Data memo: density, minimum direct gap and mean nearest-neighbour distance of crystals of space group C2/m

For each of 8 crystals of space group C2/m, the density, minimum direct gap and mean nearest-neighbour distance were calculated with revPBE using SIESTA 5.4.2 and are given in the table below. Some of these crystals exist only on paper, and calculations of this kind do not show which ones can be made.

```
crystal     density (g/cm³)  minimum direct gap (eV)  mean nearest-neighbour distance (Å)
TiO2                  3.562                      2.9                                 1.87
In2Ge2O7              5.254                      1.4                                 1.87
Nb2O5                 4.322                      2.7                                 1.87
NbAlO4                4.152                      3.7                                 1.88
Al2Ga2SnO8            4.825                      2.3                                 1.91
Sr2HfSnN4             7.245                      0.9                                 2.38
Sr2ZrHfN4             6.992                      0.8                                 2.38
CdBiS2Br              5.653                      1.7                                 2.69
```

Sorting by density shows a tendency: a higher density is usually paired with a larger mean nearest-neighbour distance. Compare In2Ge2O7 and NbAlO4. The density is 5.254 g/cm³ for In2Ge2O7 and 4.152 g/cm³ for NbAlO4, and the mean nearest-neighbour distance is 1.87 Å for In2Ge2O7 and 1.88 Å for NbAlO4. The crystal with the higher density thus has the smaller mean nearest-neighbour distance, against the tendency.